The table lists the calculated band gap and mean nearest-neighbour distance of 7 crystals that contain tellurium. All values were obtained with RPBE in GPAW.

```
crystal     structure  band gap (eV)  mean nearest-neighbour distance (Å)
ZnCd2Te3        I-4m2           0.69                                2.813
Pb2TeSe          P3m1           1.33                                3.016
ZrTe          WC type           0.00                                2.942
Zn3TeSeS         P3m1           0.41                                2.484
MgTe      zinc blende           2.40                                2.846
Cd2TeSe          P3m1           0.28                                2.775
Zr3Te2S           R32           0.00                                2.829
```

Although the mean nearest-neighbour distances of MgTe and Zr3Te2S are almost equal, at 2.846 Å and 2.829 Å, their band gaps are clearly different, at 2.40 eV and 0.00 eV. Within this set, the mean nearest-neighbour distances and band gaps show no evident correlation.